### Mean nearest-neighbour distance and band gap of sheets that contain boron

I calculated mean nearest-neighbour distance and band gap for 8 sheets that contain boron with rev-vdW-DF2, using VASP 6.6.1. The results are collected in the table below.

```
crystal                           form  mean nearest-neighbour distance (Å)  band gap (eV)
B2O3                      single layer                                 1.37           5.32
AlB5N6                    single layer                                 1.49           3.23
InB2N3                        3 layers                                 1.57           2.08
B2AsN                     single layer                                 1.60           1.16
B2SeC                     single layer                                 1.74           0.64
B2TeC                     single layer                                 1.80           0.00
BAs                       single layer                                 1.96           0.78
BSb      turned 180°, Sb over a hollow                                 2.02           0.00
```

In most cases a larger band gap goes along with a smaller mean nearest-neighbour distance. An exception is BAs: its band gap (0.78 eV) is larger than that of B2SeC (0.64 eV), yet its mean nearest-neighbour distance (1.96 Å) is larger than that of B2SeC (1.74 Å).